Results of a calculation of density of states near the Fermi level and mean nearest-neighbour distance for films that contain tungsten

We calculated the density of states near the Fermi level and mean nearest-neighbour distance of 11 films that contain tungsten with PBEsol as implemented in VASP, and the table that follows reports the values obtained.

```
crystal	crystal structure	film	DOS within 0.2 eV of the Fermi level (states/eV per atom)	mean nearest-neighbour distance (Å)
VWCN(11-20)	R3m	9.0 Å	0.569	1.9836
Ta3W3S2O10(100)	–	10 Å, S at the surface	0.463	2.0431
TaWN2(100)	Imm2	7.2 Å	0.466	2.1169
W6C5(010)	C2/m	4.6 Å	0.677	2.1222
WP(11-20)	WC type	11.2 Å	0.549	2.4231
ZrWSi2(010)	Pmc2_1	5.0 Å	0.480	2.5119
TiAl5AgW2(010)	Fmm2	20.2 Å	0.712	2.6189
WMo(001)	Pmmm	6.7 Å	0.871	2.6607
TaAgW3(010)	Cm	6.8 Å	0.853	2.6652
WMo2(001)	–	13 Å, Mo at the surface	0.768	2.6690
TiW(010)	Cmmm	6.8 Å	1.544	2.6760
```

The mean nearest-neighbour distance and the density of states near the Fermi level broadly rise together: crystals whose mean nearest-neighbour distance is larger usually also have a higher density of states near the Fermi level. An exception to the trend appears when TaWN2(100) is compared with VWCN(11-20). The mean nearest-neighbour distance of TaWN2(100), 2.1169 Å, is larger than that of VWCN(11-20), 1.9836 Å, and still its density of states near the Fermi level is lower, 0.466 states/eV per atom against 0.569 states/eV per atom.

Another exception is found when ZrWSi2(010) is compared with W6C5(010). With 2.5119 Å against 2.1222 Å, ZrWSi2(010) has the larger mean nearest-neighbour distance of the two, yet its density of states near the Fermi level is lower, namely 0.480 states/eV per atom as opposed to 0.677 states/eV per atom for W6C5(010). At the upper end of the density of states near the Fermi level values stands TiW(010) with 1.544 states/eV per atom, and at the lower end stands Ta3W3S2O10(100) with 0.463 states/eV per atom.